**Distance to the site's neighbours, maximum gap near the Fermi level and substitution energy in a set of point defects in crystals that contain aluminium**

For 15 point defects in crystals that contain aluminium, the distance to the site's neighbours, maximum gap near the Fermi level and substitution energy were calculated with r2SCAN, using VASP 6.6.1, and are listed in the table.

| crystal | crystal structure | defect | mean distance to neighbours (Å) | max. gap near the Fermi level (eV) | substitution energy (eV) |
|---|---|---|---|---|---|
| YAlO3 | Imma | Cd-doped, cell of 40 atoms | 2.3521 | 4.90 | 8.5 |
| YScAlInN4 | Cm | O-doped, cell of 32 atoms | 2.3407 | 1.81 | -2.1 |
| GaAlN2 | Cm | As-doped, cell of 24 atoms | 2.2437 | 1.77 | 4.9 |
| AlGa3P4 | P-4m2 | C-doped, cell of 32 atoms | 2.0321 | 1.73 | 3.0 |
| Al3As2P | I-4m2 | Zn-doped, cell of 30 atoms | 2.4216 | 1.73 | 1.6 |
| Al5As4P | R3m | In-doped, cell of 30 atoms | 2.5996 | 1.66 | 0.6 |
| Al2GaIn2P5 | R3m | Sb-doped, cell of 30 atoms | 2.6133 | 1.57 | 0.8 |
| AlInAsP | P3m1 | Ga-doped, cell of 36 atoms | 2.4629 | 1.16 | 0.4 |
| GaAlP2 | R3m | As-doped, cell of 28 atoms | 2.4171 | 0.94 | 0.3 |
| LiZrAlPd | F-43m | Na-doped, cell of 32 atoms | 2.8059 | 0.92 | 1.5 |
| Al4GaInAs6 | C222 | Sn-doped, cell of 24 atoms | 2.6284 | 0.87 | 2.5 |
| Al3In2As3P2 | R3m | S-doped, cell of 30 atoms | 2.5011 | 0.80 | 0.5 |
| Al4GaSb2As3 | Imm2 | Pb-doped, cell of 30 atoms | 2.8295 | 0.50 | 1.7 |
| AlGaSbAs | R3m | Ge-doped, cell of 28 atoms | 2.6454 | 0.35 | 1.8 |
| AlGa2SbAs2 | P3m1 | Cd-doped, cell of 24 atoms | 2.6412 | 0.27 | 0.9 |

There is no clear connection between the maximum gap near the Fermi level and the substitution energy of these crystals. At 8.5 eV, the substitution energy of Cd-doped YAlO3 is the highest in the set. At the other end is O-doped YScAlInN4, with -2.1 eV. Defect energies are given for neutral defects, with atoms exchanged with the pure elements.